Table of band gaps for crystals of two elements

This table contains calculated values of band gaps for 8 crystals of two elements. The calculations used LDA+U and were carried out in Quantum ESPRESSO 7.5. Prior to these calculations, all structures were relaxed with r2SCAN. Mean atomic mass is listed for reference. It is determined by the formula and not by the calculations.

<table>
<tr><th>crystal</th><th>band gap (eV)</th><th>mean atomic mass (u)</th></tr>
<tr><td>ZrO2 (P4_2/nmc)</td><td>4.0</td><td>41</td></tr>
<tr><td>TiO2 (P4_2/nmc)</td><td>2.9</td><td>27</td></tr>
<tr><td>GeO2 (rutile)</td><td>1.7</td><td>35</td></tr>
<tr><td>TiO2 (rutile)</td><td>2.1</td><td>27</td></tr>
<tr><td>SnO2 (P4_2/nmc)</td><td>1.0</td><td>50</td></tr>
<tr><td>HfO2 (P4_2/nmc)</td><td>4.6</td><td>70</td></tr>
<tr><td>HfO2 (rutile)</td><td>3.9</td><td>70</td></tr>
<tr><td>SnO2 (rutile)</td><td>0.9</td><td>50</td></tr>
</table>

The largest band gap in the table belongs to HfO2 (P4_2/nmc) (4.6 eV), the smallest to SnO2 (rutile) (0.9 eV). No clear relation between band gap and mean atomic mass is seen in this table.